Calculated here with r2SCAN in GPAW: Fermi velocity and density of states near the Fermi level of 9 crystals that contain copper, one row per crystal. Relaxation of the structures was done separately, with PBEsol, ahead of these runs. The mean atomic mass is not a calculated result but follows directly from the formula.

```
crystal	structure	mean Fermi velocity (×10⁵ m/s)	mean atomic mass (u)	DOS within 0.2 eV of the Fermi level (states/eV per atom)
CrFeCoCu	F-43m	1.65	57.58	1.112
ScHfCu2	Pm	2.96	87.63	0.540
CuSbSe2	P3m1	4.05	85.81	0.468
CuSbTe2	P3m1	4.29	110.13	0.411
Li2CuBi	Heusler	7.17	71.60	0.311
Li2CuSb	Heusler	6.34	49.80	0.296
Li2CuAs	Heusler	5.55	38.09	0.272
Li2CuP	Heusler	5.07	27.10	0.257
GaCu2Ag	F-43m	12.78	76.17	0.254
```

- On the whole, Fermi velocity and density of states near the Fermi level move in opposite directions. Where the Fermi velocity is higher, the density of states near the Fermi level is mostly lower.
- An exception is Li2CuBi against Li2CuP. Its Fermi velocity is higher (7.17 ×10⁵ m/s against 5.07 ×10⁵ m/s), yet its density of states near the Fermi level is higher (0.311 states/eV per atom against 0.257 states/eV per atom).
- Of all entries, GaCu2Ag comes out with the highest Fermi velocity (12.78 ×10⁵ m/s) and CrFeCoCu with the lowest Fermi velocity (1.65 ×10⁵ m/s).